The entries of the following table give the density and volume per atom of 9 crystals that contain tungsten, as computed with EAM in LAMMPS 22 Jul 2025.

| crystal | structure | density (g/cm³) | volume per atom (Å³) |
|---|---|---|---|
| AlWMo2 | Imm2 | 10.3 | 16.21 |
| Cu7W | Fm-3m | 10.6 | 12.27 |
| WMo2 | I4/mmm | 13.2 | 15.80 |
| NiAgW2 | Pmmm | 14.0 | 15.87 |
| CoW2Mo | Heusler | 14.4 | 15.05 |
| WMo | I4_1/amd | 14.7 | 15.85 |
| AgW3 | P2/m | 16.5 | 16.63 |
| TaW | Fd-3m | 18.1 | 16.76 |
| Ta2W3 | R-3m | 18.2 | 16.64 |

Sorting the crystals by volume per atom reveals a general tendency for the density to be higher where the volume per atom is larger. Comparing AlWMo2 with CoW2Mo shows a departure from the tendency: AlWMo2 has the larger volume per atom (16.21 Å³ versus 15.05 Å³) but the lower density (10.3 g/cm³ versus 14.4 g/cm³). To obtain the density in g/cm³, one divides the mean atomic mass in u by the volume per atom in Å³ and multiplies the result by 1.6605.